**Calculated change in volume per atom and distance to the site's neighbours for point defects in crystals that contain indium**

This table covers 18 point defects in crystals that contain indium. It shows change in volume per atom and distance to the site's neighbours. Each value is an r2SCAN+rVV10 result from the unnamed code.

| crystal | crystal structure | defect | change in volume (%) | mean distance to neighbours (Å) |
|---|---|---|---|---|
| InCuO2 | R-3m | Si-doped, cell of 28 atoms | -4.04 | 1.826 |
| GaInTe2 | I4/mcm | Mg-doped, cell of 32 atoms | -1.51 | 2.787 |
| Al3In | R-3m | Sn-doped, −1.5% biaxial strain in the (111) plane, cell of 36 atoms | -0.09 | 2.965 |
| In7Pd3 | Im-3m | Au-doped, cell of 40 atoms | 0.62 | 2.855 |
| Mg2AlIn | P2/m | Zn-doped, cell of 32 atoms | -0.32 | 3.096 |
| Al4GaInN6 | Cm | C-doped, cell of 48 atoms | 0.74 | 1.998 |
| InGaZnO4 | R3m | Ag-doped, cell of 28 atoms | -0.16 | 2.200 |
| In5As2P2N | R3m | 12.5% Se | 1.18 | 2.704 |
| In7As4P3 | R3 | Se-doped, cell of 28 atoms | 2.20 | 2.735 |
| In3CuAs2Te2 | P-4m2 | Hg-doped, cell of 32 atoms | 2.85 | 2.819 |
| InAg6Sn | Pmm2 | Hg-doped, cell of 32 atoms | -0.53 | 3.009 |
| In2O3 | R-3c | Te-doped, cell of 40 atoms | 1.59 | 2.187 |
| GaInSbAs | Pmm2 | Si-doped, cell of 32 atoms | 0.20 | 2.528 |
| Ba10Al10InBi | Pmm2 | 10% Y | -1.87 | 3.919 |
| CuInS2 | P-4m2 | Pb-doped, cell of 32 atoms | 1.80 | 2.704 |
| InCl | Cmcm | 25% Cd | -7.35 | 2.959 |
| InMo3Se3 | P6_3/m | 16.7% Cl | -0.87 | 2.642 |
| GaInSb2 | C2 | 16.7% Se | -0.58 | 2.680 |

No clear link between distance to the site's neighbours and change in volume per atom appears here. A mean distance to the site's neighbours of 2.071 Å holds for the 3 crystals that contain oxygen. The remaining crystals average 2.827 Å.